## Calculated effective electron mass, Young's modulus and elastic constant C12 of crystals of three elements

Each row of the table is one of 17 crystals of three elements. The columns give the effective electron mass, Young's modulus and elastic constant C12 from PBEsol calculations. VASP was used for all of them.

\begin{tabular}{lrrrr}
\hline
crystal & structure & electron mass (mₑ) & Young's modulus (GPa) & C12 (GPa) \\
\hline
NaO3F & P2\_13 & 4.534 & 27.8 & 23.8 \\
Nb2PbO6 & P-31m & 0.988 & 113.2 & 125.7 \\
SiCO4 & F-43m & 0.639 & 188.3 & 156.5 \\
Y3AlO6 & R3 & 0.533 & 183.8 & 148.0 \\
Rb4SnS4 & P-43m & 0.418 & 20.8 & 9.3 \\
Sr2MgS3 & P-3m1 & 0.413 & 84.7 & 40.3 \\
AgPO3 & R-3 & 0.391 & 139.7 & 129.1 \\
Cs3RbCl4 & Im-3m & 0.381 & 27.8 & 8.9 \\
GeSnS4 & I-4 & 0.334 & 25.4 & 0.2 \\
AgBiS2 & R-3m & 0.257 & 57.1 & 64.0 \\
Mg3SeS2 & I-4m2 & 0.231 & 46.4 & 32.0 \\
ZnIn2O4 & spinel & 0.177 & 158.7 & 118.8 \\
Zn3CdS4 & P3m1 & 0.156 & 73.7 & 54.5 \\
Al4Sb3As & P-4m2 & 0.153 & 78.1 & 25.3 \\
Zn6Se5S & P3m1 & 0.109 & 75.7 & 50.4 \\
Na2Zn3Te4 & P-43m & 0.094 & 20.6 & 26.4 \\
Zn3HgTe4 & P3m1 & 0.046 & 52.9 & 35.7 \\
\hline
\end{tabular}

The Young's modulus and the elastic constant C12 tend to go together. A higher Young's modulus mostly comes with a higher elastic constant C12. One exception is Cs3RbCl4 against Na2Zn3Te4. Cs3RbCl4 has the higher Young's modulus (27.8 GPa against 20.6 GPa). Yet its elastic constant C12 is lower: 8.9 GPa against 26.4 GPa. We see the same break with Sr2MgS3 and AgBiS2. For Sr2MgS3, the Young's modulus is 84.7 GPa. For AgBiS2, it is 57.1 GPa. So Sr2MgS3 has the higher Young's modulus of the two. Still, its elastic constant C12 is lower: 40.3 GPa for Sr2MgS3 and 64.0 GPa for AgBiS2. Among the crystals that contain oxygen, 6 in all, the mean elastic constant C12 is 117.0 GPa. Among the remaining ones it is 31.5 GPa.